For 10 crystals of three elements, the elastic constant C44 and minimum optical phonon frequency were calculated with SevenNet at the SevenNet-l3i5 level. The results are given in the table.

```
crystal           structure  C44 (GPa)  min. optical phonon at Γ (cm⁻¹)
Ti4C3N                Pm-3m     156.08                            213.3
Co2NiPt              P4/mmm     113.30                             61.5
VMoN2                  P3m1     104.05                             91.5
Fe2Co3Pt3              P4mm     101.49                             77.4
AlInO3     cubic perovskite      92.30                           −181.2
FeNiW6                 Pm-3      58.35                             46.6
NiPdGe                P-62m      47.78                             73.9
HfSi7C8                P3m1      45.38                             44.1
Ta4AlTe8              F-43m      24.03                             44.5
MgAg4Ge               P-6m2       0.03                            −56.6
```

Among the crystals listed, the minimum optical phonon frequency is highest for Ti4C3N, at 213.3 cm⁻¹, and lowest for AlInO3, at −181.2 cm⁻¹. Where the minimum optical phonon frequency is higher, the elastic constant C44 is mostly higher too. Not every pair fits. For Ta4AlTe8 the minimum optical phonon frequency is 44.5 cm⁻¹ and the elastic constant C44 is 24.03 GPa. For AlInO3 they are −181.2 cm⁻¹ and 92.30 GPa. The elastic constant C44 of Ta4AlTe8 is lower, although its minimum optical phonon frequency is higher.

By convention, imaginary frequencies are listed in the table with a negative sign, and a structure for which they appear is not stable in this form.